This table lists the change in volume per atom and distance to the site's neighbours of 14 point defects in crystals that contain gallium. The values were calculated with SevenNet-l3i5 in SevenNet 0.13.0.

```
crystal      crystal structure                                                                defect  change in volume (%)  mean distance to neighbours (Å)
GaTe                 NiAs type                                            Zn-doped, cell of 36 atoms                 −0.52                            2.933
Al2GaIn3As6               P3m1                                            Mg-doped, cell of 36 atoms                 −0.42                            2.583
Al2Ga3As4P                 R3m                                                               6.25% S                 −0.39                            2.480
GaAlAs2                     Cm                                            Zn-doped, cell of 32 atoms                 −0.21                            2.494
Ga4SbAsP2                 Amm2                                            Ge-doped, cell of 32 atoms                  0.18                            2.468
GaInO3                     R3c                                             W-doped, cell of 40 atoms                  0.46                            2.140
YAlGa4N6                  P3m1                                                               16.7% C                  0.99                            2.003
GaInP2                  Pmn2_1  Sn-doped, −2.25% biaxial strain in the (001) plane, cell of 32 atoms                  1.01                            2.532
GaCuO2                  Pna2_1                                            Ge-doped, cell of 32 atoms                  1.04                            1.805
AlGaIn2O6                P-6m2                                            Cd-doped, cell of 30 atoms                  1.15                            2.323
Ga2B3N5                     Cm                                            Sn-doped, cell of 30 atoms                  2.19                            2.032
GaIn3P4                  P-43m                                                              6.25% Te                  2.28                            2.808
Ga3Sb2P                   Imm2                                                                20% Te                  2.88                            2.755
GaAs               zinc blende                                                              12.5% Sb                  4.02                            2.680
```

The distance to the site's neighbours does not show a clear connection to the change in volume per atom here. The 5 crystals that contain aluminium have a mean change in volume per atom of 0.22 %. The other crystals have a mean change in volume per atom of 1.50 %.